# Crystals that contain sulfur compared by mean nearest-neighbour distance and formation energy

I calculated the mean nearest-neighbour distance and formation energy for 17 crystals that contain sulfur with PBE, using VASP, and put the results in the table below. The mean atomic mass column comes straight from the formula, not from the calculations.

```
crystal             mean atomic mass (u)  mean nearest-neighbour distance (Å)  formation energy (eV/atom)
Cu2SeS (P-6m2)                        60                               2.5172                     -0.0360
Ga2GeS4 (I-4m2)                       49                               2.3991                     -0.3011
WS3 (P2_1/c)                          70                               2.2281                     -0.3261
GePbSeS (Pmm2)                        98                               2.7415                     -0.3427
Sn2SeS3 (Ima2)                        69                               2.6242                     -0.3507
VCrS4 (P222_1)                        39                               2.1858                     -0.4985
Cd3HgSe3S (Pm)                       101                               2.6340                     -0.5102
CdPbS2 (R-3m)                         96                               2.8303                     -0.5120
SnPb4SeS4 (R3m)                      115                               2.9918                     -0.5166
Si3SnS8 (C2)                          38                               2.1689                     -0.5544
Cd5TeSe2S2 (I-4m2)                    91                               2.6539                     -0.5768
Mg3Zn2CdSe3S3 (Cm)                    54                               2.4646                     -0.9852
VCdSO2 (P4/mmm)                       45                               2.1614                     -1.3757
SrCoSO (Cmcm)                         49                               2.2172                     -1.4503
ZrHf2S3 (R32)                         91                               2.6141                     -1.5539
La2TeS2 (P-3m1)                       94                               2.9589                     -2.0460
BaCaS2 (R-3m)                         60                               2.9908                     -2.0694
```

Crystals with a higher mean atomic mass mostly have a larger mean nearest-neighbour distance as well, though not in every case. Cd3HgSe3S and BaCaS2 go against it. The mean atomic mass of Cd3HgSe3S is higher than that of BaCaS2 (101 u and 60 u), but the mean nearest-neighbour distance of Cd3HgSe3S is smaller: 2.6340 Å compared with 2.9908 Å. The largest mean nearest-neighbour distance here belongs to SnPb4SeS4, at 2.9918 Å. The smallest mean nearest-neighbour distance belongs to VCdSO2, at 2.1614 Å.